This entry covers 11 crystals that contain selenium. Their maximum zone-centre phonon frequency without LO shift and minimum optical phonon frequency come from PET-OMat-S calculations run in UPET 0.3.1. Unlike the other columns, the mean atomic mass is not computed but simply read off from the formula.

```
crystal     structure  max. phonon at Γ, no LO shift (cm⁻¹)  mean atomic mass (u)  min. optical phonon at Γ (cm⁻¹)
Mg5TeSe4        I-4m2                                 311.4                  56.5                               42
FeAgSeO           R3m                                 281.2                  64.7                               26
ZnBeTeSe         P3m1                                 494.9                  70.2                               58
InCuSe2         I-42d                                 197.4                  84.1                               54
Sn3Se2S          C2/m                                 190.2                  91.0                              −51
In4Se3S         Pm-3m                                 132.8                  91.0                               11
Cd6TeSe4S        P3m1                                 255.5                  95.8                               20
Ge6Te5Se           Cm                                 184.9                  96.1                               34
Zn7HgTe7Se         Pm                                 189.9                 101.9                               19
Cd5HgTeSe5       P3m1                                 180.4                 107.1                               18
Hg4Se3S         P-43m                                 212.9                 133.9                               20
```

In general, where the minimum optical phonon frequency is higher, the maximum zone-centre phonon frequency without LO shift is higher too, with some exceptions. It does not hold for InCuSe2 and FeAgSeO. Here the crystal with the higher minimum optical phonon frequency, InCuSe2 (54 cm⁻¹ against 26 cm⁻¹), is also the one whose maximum zone-centre phonon frequency without LO shift is lower (197.4 cm⁻¹ against 281.2 cm⁻¹). Likewise, Ge6Te5Se does not follow the pattern relative to Cd6TeSe4S. Its minimum optical phonon frequency is higher (34 cm⁻¹, compared with 20 cm⁻¹ for Cd6TeSe4S), and yet its maximum zone-centre phonon frequency without LO shift of 184.9 cm⁻¹ is lower than the value of 255.5 cm⁻¹ for Cd6TeSe4S. The maximum zone-centre phonon frequency without LO shift ranges from 132.8 cm⁻¹ for In4Se3S up to 494.9 cm⁻¹ for ZnBeTeSe.

Imaginary phonon frequencies are shown in the table as negative numbers. Such a frequency means this form of the structure is not stable.